For 14 crystals of space group P4/mmm, the table gives the longitudinal speed of sound, volume per atom and shear modulus as calculated with PET-OMAD-S in UPET 0.3.1.

```
crystal   longitudinal speed of sound (km/s)  volume per atom (Å³)  shear modulus (GPa)
HfTiC2                                 7.041                 11.18                  160
TaAlRu2                                5.808                 14.34                  126
WMoO6                                  8.239                 13.71                  120
PtWMo2                                 5.392                 15.18                  111
ScAlRh2                                5.836                 14.54                   78
NbMo                                   5.387                 16.35                   61
Ti2GaCu                                5.166                 14.44                   43
Y2CuIr                                 4.135                 19.60                   40
LaScAs2                                4.279                 24.93                   28
Zn3SnTe4                               3.459                 24.77                   20
CaSnBi2                                2.782                 28.48                   14
NaPb                                   2.465                 27.38                   13
InAu2Bi3                               2.462                 24.71                    8
SrLa                                   2.496                 41.32                    8
```

Highest value of volume per atom: SrLa, 41.32 Å³. Lowest value: HfTiC2, 11.18 Å³. In most cases, a crystal whose shear modulus is higher has a smaller volume per atom.

Compare CaSnBi2 with InAu2Bi3: the shear modulus is 14 GPa and 8 GPa, so CaSnBi2 has the higher shear modulus. The volume per atom of CaSnBi2 (28.48 Å³) is nevertheless larger than that of InAu2Bi3 (24.71 Å³). PtWMo2 and Ti2GaCu deviate too: the higher shear modulus belongs to PtWMo2 (111 GPa, against 43 GPa for Ti2GaCu), but so does the larger volume per atom (15.18 Å³, against 14.44 Å³). For the 3 crystals that contain molybdenum, the volume per atom averages 15.08 Å³, compared with 22.34 Å³ for all others.